Calculated values of change in volume per atom, density of states near the Fermi level and distance to the site's neighbours are reported here for 13 silver-doped crystals. All calculations used r2SCAN as implemented in VASP.

```json
[
  {"crystal": "Li5Tl2", "crystal structure": "R-3m", "defect": "Ag-doped, cell of 28 atoms", "change in volume (%)": -1.548, "DOS within 0.4 eV of the Fermi level (states/eV per atom)": 0.33, "mean distance to neighbours (Å)": 3.04},
  {"crystal": "Mg", "crystal structure": "hcp", "defect": "Ag-doped, cell of 36 atoms", "change in volume (%)": -1.496, "DOS within 0.4 eV of the Fermi level (states/eV per atom)": 0.35, "mean distance to neighbours (Å)": 3.09},
  {"crystal": "SrYPb6", "crystal structure": "Fm-3m", "defect": "Ag-doped, cell of 32 atoms", "change in volume (%)": -1.286, "DOS within 0.4 eV of the Fermi level (states/eV per atom)": 0.43, "mean distance to neighbours (Å)": 3.41},
  {"crystal": "NaZnSb", "crystal structure": "P4/nmm", "defect": "Ag-doped, cell of 24 atoms", "change in volume (%)": -0.051, "DOS within 0.4 eV of the Fermi level (states/eV per atom)": 0.15, "mean distance to neighbours (Å)": 2.84},
  {"crystal": "Li2AuGe", "crystal structure": "F-43m", "defect": "Ag-doped, cell of 32 atoms", "change in volume (%)": 0.345, "DOS within 0.4 eV of the Fermi level (states/eV per atom)": 0.24, "mean distance to neighbours (Å)": 2.68},
  {"crystal": "Pd", "crystal structure": "fcc", "defect": "Ag-doped, cell of 27 atoms", "change in volume (%)": 0.503, "DOS within 0.4 eV of the Fermi level (states/eV per atom)": 1.68, "mean distance to neighbours (Å)": 2.78},
  {"crystal": "Ru2B3", "crystal structure": "P6_3/mmc", "defect": "Ag-doped, cell of 40 atoms", "change in volume (%)": 1.243, "DOS within 0.4 eV of the Fermi level (states/eV per atom)": 0.22, "mean distance to neighbours (Å)": 2.28},
  {"crystal": "TiAlCu2", "crystal structure": "Heusler", "defect": "Ag-doped, cell of 32 atoms", "change in volume (%)": 1.501, "DOS within 0.4 eV of the Fermi level (states/eV per atom)": 0.41, "mean distance to neighbours (Å)": 2.68},
  {"crystal": "PdSe2", "crystal structure": "Pa-3", "defect": "Ag-doped, cell of 24 atoms", "change in volume (%)": 1.835, "DOS within 0.4 eV of the Fermi level (states/eV per atom)": 0.53, "mean distance to neighbours (Å)": 2.76},
  {"crystal": "Co3NiSi8", "crystal structure": "Pm-3m", "defect": "Ag-doped, cell of 48 atoms", "change in volume (%)": 1.845, "DOS within 0.4 eV of the Fermi level (states/eV per atom)": 0.26, "mean distance to neighbours (Å)": 2.50},
  {"crystal": "Cu3AsS4", "crystal structure": "P-43m", "defect": "Ag-doped, cell of 32 atoms", "change in volume (%)": 1.928, "DOS within 0.4 eV of the Fermi level (states/eV per atom)": 0.35, "mean distance to neighbours (Å)": 2.48},
  {"crystal": "Ba2CuHgO4", "crystal structure": "P4/mmm", "defect": "Ag-doped, cell of 32 atoms", "change in volume (%)": 2.612, "DOS within 0.4 eV of the Fermi level (states/eV per atom)": 0.09, "mean distance to neighbours (Å)": 2.09},
  {"crystal": "ZrHfTi2Si8", "crystal structure": "Pm", "defect": "Ag-doped, cell of 24 atoms", "change in volume (%)": 3.048, "DOS within 0.4 eV of the Fermi level (states/eV per atom)": 0.25, "mean distance to neighbours (Å)": 2.81}
]
```

A larger change in volume per atom mostly goes with a smaller distance to the site's neighbours in this table. The tendency does not hold for Ag-doped ZrHfTi2Si8 compared with Ag-doped Ru2B3. With change in volume per atom values of 3.048 % and 1.243 %, their distances to the site's neighbours are 2.81 Å and 2.28 Å, so the distance to the site's neighbours of Ag-doped ZrHfTi2Si8 is larger. Of the crystals listed, 3 contain copper. Their mean distance to the site's neighbours is 2.42 Å, against 2.82 Å for the others.